## A look at density of states near the Fermi level and work function in films that contain carbon

Calculations with BLYP, run in SIESTA 5.4.2, supplied the density of states near the Fermi level and work function of the 7 films that contain carbon collected in the table below. The crystal structures used here had previously been brought to equilibrium with PBEsol.

```
crystal         crystal structure    film  DOS within 0.2 eV of the Fermi level (states/eV per atom)  work function (eV)
ZrTaC2(010)                  C2/m   4.8 Å                                                       0.46               3.019
TiTaCN(11-20)                 R3m   6.1 Å                                                       0.44               3.196
Nb6C5(110)                   C2/m  13.5 Å                                                       0.44               2.610
SnGeSiC(11-20)                R3m   5.6 Å                                                       0.43               4.380
Ti4C3N(11-20)                R-3m   7.6 Å                                                       0.34               3.305
TaNbC2(11-20)               P-6m2   3.7 Å                                                       0.30               3.436
HfTi2CN2(010)                Imm2   8.7 Å                                                       0.29               2.508
```

In this set of crystals, the density of states near the Fermi level does not appear to depend in any clear way on the work function. HfTi2CN2(010) has the smallest work function in the table (2.508 eV), and SnGeSiC(11-20) the largest (4.380 eV).